The table below lists the formation energy and volume per atom of 11 crystals that contain scandium, calculated with MS2 in GPAW. Unlike the other columns, the mean atomic mass was not calculated. It is fixed by the formula of each crystal.

| crystal | structure | formation energy (eV/atom) | mean atomic mass (u) | volume per atom (Å³) |
|---|---|---|---|---|
| ScAuGe | half-Heusler | -0.755 | 105 | 20.01 |
| ScN | P6_3/mmc | -1.920 | 29 | 13.40 |
| YScN2 | P3m1 | -1.744 | 40 | 15.32 |
| ScAuSi | half-Heusler | -0.607 | 90 | 19.40 |
| ScAlN2 | P3m1 | -1.496 | 25 | 12.38 |
| ScGaN2 | P3m1 | -1.025 | 36 | 13.10 |
| ScInN2 | P3m1 | -0.837 | 47 | 14.90 |
| ScCuNF | P3m1 | -1.335 | 35 | 14.78 |
| ScAuSn | half-Heusler | -0.866 | 120 | 22.20 |
| BaScGeH | P-6m2 | -0.607 | 64 | 22.67 |
| YScAl2N4 | P4mm | -1.409 | 30 | 11.01 |

There is a general tendency for the mean atomic mass to rise with the formation energy: a higher formation energy mostly goes with a higher mean atomic mass. The trend does not hold everywhere. Compare BaScGeH and ScAuSn, with a formation energy of -0.607 eV/atom and -0.866 eV/atom respectively. Although BaScGeH has the higher formation energy, its mean atomic mass of 64 u is lower than the 120 u found for ScAuSn. The formation energy decreases steadily along the series ScAuSi -0.607 eV/atom, ScAuGe -0.755 eV/atom, ScAuSn -0.866 eV/atom, in which a single element is replaced by the next one down its group.